Listed here are 7 crystals that contain aluminium together with their band gaps, which were obtained from r2SCAN+D3(BJ)-ATM calculations in the unnamed code. The geometries used here come from an earlier relaxation with PBE. Mean atomic masses were obtained from the formulas and are not outputs of the calculations.

```
crystal         structure  band gap (eV)  mean atomic mass (u)
Al2Ga3AsP4            R3m           1.65                    46
Mg3Zn3Al3GaO12         Cm           2.99                    28
Mg6Al3GaO12            Cm           3.94                    22
TiAl6Mo              C2/m           0.00                    38
AlIn4Sb3N2            R3m           0.00                    88
Al5GaAs6             P31m           1.69                    55
AlIn6                C2/m           0.00                   102
```

Averaged over the 4 entries that contain gallium, the band gap is 2.57 eV, whereas the remaining crystals average 0.00 eV. There is a general tendency for the mean atomic mass to be lower where the band gap is larger. This does not hold for Al5GaAs6 compared with TiAl6Mo. With a larger band gap, 1.69 eV versus 0.00 eV, Al5GaAs6 nonetheless has a higher mean atomic mass, 55 u versus 38 u.